For this part of the report, 16 crystals that contain lithium were calculated with r2SCAN+rVV10 in the unnamed code, and their formation energies are given in the table. The mean atomic mass followed from the formula and was therefore not one of the calculated results.

| crystal | formation energy (eV/atom) | mean atomic mass (u) |
|---|---|---|
| LiInSe2 (Pna2_1) | −1.027 | 69.93 |
| LiCoIrSi (F-43m) | −0.528 | 71.54 |
| LiMoBiO6 (Imma) | −1.535 | 45.32 |
| LiAg3O2 (Ibam) | −0.673 | 60.42 |
| LiCoIrSi (R-3m) | −0.504 | 71.54 |
| LiGaCo2O4 (C2/m) | −1.290 | 32.32 |
| LiOsO3 (R-3c) | −1.491 | 49.03 |
| Li12Mn4SO11 (Amm2) | −1.995 | 18.25 |
| Li2Pd3SeO8 (R-3m) | −0.876 | 38.58 |
| Li6MnCl8 (Fm-3m) | −2.039 | 25.35 |
| LiPt8 (I4/mmm) | −0.186 | 174.18 |
| LiIr2Si (Heusler) | −0.723 | 104.87 |
| Li2TmIn (Heusler) | −0.277 | 74.41 |
| Li4VCO6 (C2) | −2.205 | 15.56 |
| LiBiTeO6 (Imma) | −1.130 | 48.83 |
| LiWBiO6 (Imma) | −1.665 | 55.08 |

The formation energy ranged from −2.205 eV/atom for Li4VCO6 to −0.186 eV/atom for LiPt8. Crystals with a higher formation energy tended to have a higher mean atomic mass as well.

The trend was broken by Li2Pd3SeO8 and LiWBiO6: although the formation energy of Li2Pd3SeO8 (−0.876 eV/atom) was higher than that of LiWBiO6 (−1.665 eV/atom), its mean atomic mass (38.58 u) was lower than that of LiWBiO6 (55.08 u). The 3 crystals that contain silicon had a mean formation energy of −0.585 eV/atom, while the mean for the remaining crystals was −1.261 eV/atom.